**Crystals that contain carbon: volume per atom and minimum optical phonon frequency**

Calculations with MACE-MPA-0 in MACE give the volume per atom and minimum optical phonon frequency of the 12 crystals that contain carbon listed in the table below.

| crystal | structure | volume per atom (Å³) | min. optical phonon at Γ (cm⁻¹) |
|---|---|---|---|
| Ta2Nb2CN3 | C2/m | 10.914 | 128.3 |
| Mg2Co3Ni3C2 | P-4m2 | 10.864 | 93.0 |
| Mn3In2Ru3C2 | P4mm | 13.359 | 74.1 |
| VSi2SnC2 | P3m1 | 14.793 | -50.0 |
| Zr2Si3Sn2C3 | R3m | 17.167 | -47.5 |
| Hf5MoC4 | P-3m1 | 14.730 | -33.3 |
| TaNbC2 | P4/mmm | 11.309 | 139.9 |
| Si5SnC6 | P3m1 | 11.420 | 84.4 |
| InC | P6_3/mmc | 16.793 | -42.6 |
| Gd4BiSbC4 | P4/mmm | 20.963 | -329.4 |
| MnFeC2O6 | R-3 | 10.621 | 136.1 |
| HfSi3C4 | P-4m2 | 11.823 | 91.2 |

Of all the crystals in the table, Gd4BiSbC4 has the largest volume per atom, 20.963 Å³, and MnFeC2O6 the smallest, 10.621 Å³. Crystals with a higher minimum optical phonon frequency tend to have a smaller volume per atom, though the rule is not without exceptions. The tendency does not hold for TaNbC2 and Mg2Co3Ni3C2. Here the crystal with the higher minimum optical phonon frequency, TaNbC2 (139.9 cm⁻¹ against 93.0 cm⁻¹), has the larger volume per atom: 11.309 Å³ against 10.864 Å³.

By convention, imaginary phonon frequencies are listed in the table as negative numbers. A structure with such a frequency is not stable in this form.